We calculated the density, mean nearest-neighbour distance and maximum zone-centre phonon frequency without LO shift of 13 crystals that contain titanium with PET-OMat-S. The runs were done in UPET. The table shows the results. The calculations do not give the mean atomic mass. The formula does.

| crystal | density (g/cm³) | mean atomic mass (u) | mean nearest-neighbour distance (Å) | max. phonon at Γ, no LO shift (cm⁻¹) |
|---|---|---|---|---|
| TiNiRuW (P4mm) | 11.35 | 98 | 2.547 | 269 |
| TiIn6W (C2/m) | 9.05 | 115 | 2.982 | 176 |
| Ti3Rh2Mo (P4/mmm) | 8.09 | 74 | 2.680 | 296 |
| TiAl3 (Cmmm) | 3.29 | 32 | 2.732 | 368 |
| TiNb3Al2Cu6 (P-3m1) | 7.28 | 63 | 2.630 | 263 |
| Ti2TaCo3 (Cm) | 9.18 | 76 | 2.479 | 315 |
| Ti2NbSiC2 (P-6m2) | 5.35 | 40 | 2.241 | 659 |
| TiTa5C3N3 (Imm2) | 12.11 | 86 | 2.099 | 758 |
| Ti3Ta3Al2C4 (P-3m1) | 8.30 | 66 | 2.267 | 644 |
| ZrTi2WC4 (R-3m) | 7.96 | 52 | 2.203 | 714 |
| TiV3Mn8 (P-4m2) | 7.36 | 53 | 2.451 | 379 |
| TiAl2Ag (P4/mmm) | 5.36 | 52 | 2.813 | 315 |
| Ti3Ni4Si (Pm) | 6.50 | 51 | 2.436 | 379 |

The maximum zone-centre phonon frequency without LO shift and the mean nearest-neighbour distance tend to move in opposite directions. A higher maximum zone-centre phonon frequency without LO shift mostly goes with a smaller mean nearest-neighbour distance. Compare TiAl3 and TiNiRuW. TiAl3 has a higher maximum zone-centre phonon frequency without LO shift, 368 cm⁻¹ against 269 cm⁻¹. Yet its mean nearest-neighbour distance is larger, 2.732 Å against 2.547 Å. Compare also TiAl2Ag with TiNb3Al2Cu6. TiAl2Ag has the higher maximum zone-centre phonon frequency without LO shift of the two (315 cm⁻¹ and 263 cm⁻¹). Even so, the mean nearest-neighbour distance of TiAl2Ag is larger: 2.813 Å, against 2.630 Å for TiNb3Al2Cu6. Split the table into the 4 crystals that contain carbon and the rest. The mean maximum zone-centre phonon frequency without LO shift is 694 cm⁻¹ for the first group and 307 cm⁻¹ for the second. The maximum zone-centre phonon frequency without LO shift is highest for TiTa5C3N3 (758 cm⁻¹) and lowest for TiIn6W (176 cm⁻¹).